Table: outward shift of the neighbours, maximum shift of a host atom and defect formation energy for point defects in crystals that contain indium

The table lists 7 point defects in crystals that contain indium. For each, the outward shift of the neighbours, maximum shift of a host atom and defect formation energy come from PET-OMAD-S calculations run in UPET 0.3.1.

```
crystal	crystal structure	defect	mean outward shift of neighbours (Å)	max. shift of a host atom (Å)	defect formation energy (eV)
In3AsP2	P3m1	In vacancy (site 4 of 6), cell of 35 atoms	-0.245	0.520	3.916
AlGa2InSb4	Pmm2	Sb vacancy (next to 2 Ga and 2 In), −1.6% biaxial strain in the (001) plane, cell of 31 atoms	-0.143	0.683	2.153
Ga5In3As8	Amm2	In-on-As antisite (site 1 of 5), cell of 32 atoms	0.108	0.186	1.980
AlInSbP	Pmm2	P-on-Al antisite, cell of 32 atoms	0.002	0.210	1.937
InTlS2	R-3m	In-on-Tl antisite, cell of 28 atoms	-0.018	0.018	0.286
Al2Ga2InSb5	R3m	Al-on-Ga antisite (site 2 of 2), cell of 30 atoms	0.011	0.016	0.013
ScInSb2Te6	–	In-on-Sb antisite (site 1 of 2), sheet, cell of 20 atoms	-0.042	0.082	-0.315
```

- Crystals with a larger maximum shift of a host atom mostly have a higher defect formation energy as well, though not without exceptions.
- Not every pair follows the tendency. The Sb vacancy in AlGa2InSb4 has a larger maximum shift of a host atom than the In vacancy in In3AsP2 (0.683 Å against 0.520 Å), yet its defect formation energy of 2.153 eV is lower than the 3.916 eV of the In vacancy in In3AsP2.
- The In vacancy in In3AsP2 has the highest defect formation energy in the table (3.916 eV). The lowest defect formation energy belongs to the In-on-Sb antisite in ScInSb2Te6 (-0.315 eV).

The defects are neutral, and their energies are for atoms exchanged with the pure elements.